This table holds calculated gap between filled and empty levels and maximum atomic spin moment for 9 point defects in crystals that contain gallium. I ran the calculations in CP2K 2026.2 at the LDA level. The crystal structures come from an earlier relaxation with r2SCAN.

```
crystal,crystal structure,defect,gap between filled and empty levels (eV),max. spin moment of an atom (μB)
Ga2InP3,I-4m2,"In vacancy, cell of 29 atoms",0.000,0.164
MnGa2Se4,I-4,25% Ge,0.000,4.546
GaN,zinc blende,"Ag-doped, cell of 32 atoms",0.000,0.334
GaInO3,P6_3/mmc,"Ni-doped, cell of 40 atoms",0.000,0.743
Al6GaP7,Cm,"P vacancy (site 6 of 7), cell of 41 atoms",0.068,0.331
AlGaB4N6,Cm,"Pb-doped, cell of 72 atoms",0.201,0.409
LaGaS2O,Pbcm,"As-doped, cell of 40 atoms",0.224,0.478
GaBO3,R-3c,"B vacancy, cell of 39 atoms",0.232,0.884
Ga2O3,C2/m,8.33% Ni,0.267,0.709
```

Separating out the 4 crystals that contain oxygen gives a mean gap between filled and empty levels of 0.181 eV for them and 0.054 eV for the rest. I see no clear relation between the gap between filled and empty levels and the maximum atomic spin moment in this table.